### Crystals of four elements: transverse speed of sound and formation energy

The following 10 crystals of four elements were calculated with r2SCAN in the unnamed code, and the table gives their transverse speed of sound and formation energy.

<table>
<tr><th>crystal</th><th>transverse speed of sound (km/s)</th><th>formation energy (eV/atom)</th></tr>
<tr><td>Al4Co2RhRu (I4/mmm)</td><td>4.3</td><td>-0.76</td></tr>
<tr><td>Hf2SiGeO8 (Cmmm)</td><td>4.2</td><td>-2.92</td></tr>
<tr><td>Nb4Si2CN (P-3m1)</td><td>3.9</td><td>-0.70</td></tr>
<tr><td>Hf3Al2WC2 (P3m1)</td><td>3.4</td><td>-0.61</td></tr>
<tr><td>K3NaS2O8 (P-3m1)</td><td>2.9</td><td>-2.04</td></tr>
<tr><td>FeCoNi4Pt3 (Cm)</td><td>2.6</td><td>-0.16</td></tr>
<tr><td>Ge2SnPbSe4 (P4/mmm)</td><td>2.4</td><td>-0.28</td></tr>
<tr><td>TiAlCuW (F-43m)</td><td>2.4</td><td>0.08</td></tr>
<tr><td>AlGa3Bi3P (Pmm2)</td><td>2.1</td><td>-0.09</td></tr>
<tr><td>Cu3AgSO (R3m)</td><td>1.3</td><td>-0.31</td></tr>
</table>

Of the crystals listed, TiAlCuW has the highest formation energy, at 0.08 eV/atom, and Hf2SiGeO8 the lowest, at -2.92 eV/atom. Crystals with a higher formation energy tend to have a lower transverse speed of sound, though not in every case.

The tendency does not hold for TiAlCuW compared with Cu3AgSO. With a higher formation energy (0.08 eV/atom, against -0.31 eV/atom for Cu3AgSO), TiAlCuW has a higher transverse speed of sound, 2.4 km/s against 1.3 km/s. One more exception is given by Nb4Si2CN and K3NaS2O8. Although the formation energy of Nb4Si2CN is higher (-0.70 eV/atom compared with -2.04 eV/atom), the transverse speed of sound of Nb4Si2CN is higher (3.9 km/s compared with 2.9 km/s). For the 3 crystals in the table that contain oxygen, the formation energy averages -1.76 eV/atom. The remaining crystals average -0.36 eV/atom.